Here are 6 single layers. For each one the table gives the electron affinity and ionisation energy. These are calculated values, from r2SCAN runs in VASP 6.6.1. The structures were relaxed beforehand with PBEsol.

| crystal | electron affinity (eV) | ionisation energy (eV) |
|---|---|---|
| SrSbSe2F | 4.693 | 4.78 |
| GeSb2Te2Se2 | 4.580 | 4.95 |
| BiSb3Te3Se3 | 4.675 | 5.17 |
| SnAsSe3 | 4.478 | 5.25 |
| Sb2O3 | 1.971 | 5.93 |
| CaMg2I6 | 2.534 | 6.74 |

Here ionisation energy and electron affinity mostly move in opposite directions. A higher ionisation energy usually comes with a smaller electron affinity. Compare BiSb3Te3Se3 and GeSb2Te2Se2. BiSb3Te3Se3 has the higher ionisation energy, 5.17 eV against 4.95 eV. But its electron affinity, 4.675 eV, is larger than the 4.580 eV of GeSb2Te2Se2. The largest electron affinity belongs to SrSbSe2F, with 4.693 eV. The smallest electron affinity belongs to Sb2O3, with 1.971 eV.